# Crystals of two elements: band gaps

The values of band gaps shown here for 12 crystals of two elements were obtained from calculations with LDA, run in PySCF 2.15.1. All crystals were first relaxed with r2SCAN, and the calculations were then performed on the relaxed structures. The mean atomic mass in the table comes from the formula of each crystal rather than from the calculations.

| crystal | structure | mean atomic mass (u) | band gap (eV) |
|---|---|---|---|
| Na2Se | antifluorite | 42 | 1.825 |
| AlP | zinc blende | 29 | 1.564 |
| Rb2Se | antifluorite | 83 | 1.512 |
| TeO3 | R-3c | 44 | 1.184 |
| CaC2 | I4/mmm | 21 | 1.101 |
| AlSb | wurtzite | 74 | 0.975 |
| SiC | Pnnm | 20 | 0.613 |
| BiSb | R3m | 165 | 0.000 |
| Ag2Se | antifluorite | 98 | 0.000 |
| LaI | NiAs type | 133 | 0.000 |
| BaPb3 | R-3m | 190 | 0.000 |
| Ge2Sn3 | Cm | 100 | 0.000 |

There is a general tendency for a higher mean atomic mass to go with a smaller band gap. The tendency does not hold for Rb2Se and SiC. Although the mean atomic mass of Rb2Se is higher (83 u compared with 20 u), its band gap of 1.512 eV is larger than the 0.613 eV of SiC.